# Table of minimum direct gaps for a set of crystals of space group I4_1/amd

For this screening we calculated the minimum direct gaps of 11 crystals of space group I4_1/amd using mBJ as implemented in VASP, and the results are collected in the table. We took structures that had already been relaxed with r2SCAN. The mean atomic mass in the table is not a calculated result but follows directly from each formula.

| crystal | minimum direct gap (eV) | mean atomic mass (u) |
|---|---|---|
| LuVSe4 | 0.78 | 90.30 |
| BaCu2O2 | 1.62 | 59.28 |
| CaCu2O2 | 1.97 | 39.83 |
| SrCu2O2 | 2.15 | 49.34 |
| MgCr2O4 | 3.48 | 27.47 |
| LiInO2 | 4.35 | 38.44 |
| ZrO2 | 5.08 | 41.07 |
| CaZnO2 | 5.11 | 34.36 |
| MgZnO2 | 5.26 | 30.42 |
| LiGaO2 | 5.83 | 27.17 |
| LiAlO2 | 8.23 | 16.48 |

The minimum direct gap and the mean atomic mass pull in opposite directions. A larger minimum direct gap usually means a lower mean atomic mass. Not every crystal fits, though. ZrO2 has a minimum direct gap of 5.08 eV against 3.48 eV for MgCr2O4, but its mean atomic mass, at 41.07 u, is higher than the 27.47 u of MgCr2O4. Among these crystals, LiAlO2 has the largest minimum direct gap, at 8.23 eV, while LuVSe4 has the smallest minimum direct gap, at 0.78 eV. A clean group trend shows up in LiAlO2 8.23 eV, LiGaO2 5.83 eV, LiInO2 4.35 eV. As one element moves down its group, the minimum direct gap goes down each time. Averaged over the 3 crystals that contain lithium, the minimum direct gap is 6.14 eV. For the others it is 3.18 eV.